This table holds calculated band gaps for 9 crystals that contain germanium. The calculations were done in GPAW 26.7.0 at the PBE0@PBE level. Structural relaxation was done beforehand, with PBE. One column, the mean atomic mass, comes from the formula rather than from the calculations.

```
crystal	band gap (eV)	mean atomic mass (u)
Si2GeN4 (P2_1/m)	5.73	26
GeO2 (P6_222)	5.63	35
Zn3Ga2GeO8 (Cm)	3.39	38
GeSnO4 (Pmmm)	2.83	43
ZrHfGe2O8 (I-4)	6.55	45
HfGe2SnO8 (I-4m2)	4.52	48
HfGeO4 (Cmmm)	3.97	53
Hf2GeO6 (P-3m1)	3.89	58
GePbCl4 (R-3m)	4.73	70
```

The band gap ranges from 2.83 eV for GeSnO4 to 6.55 eV for ZrHfGe2O8. The band gap does not follow the mean atomic mass in any clear way here.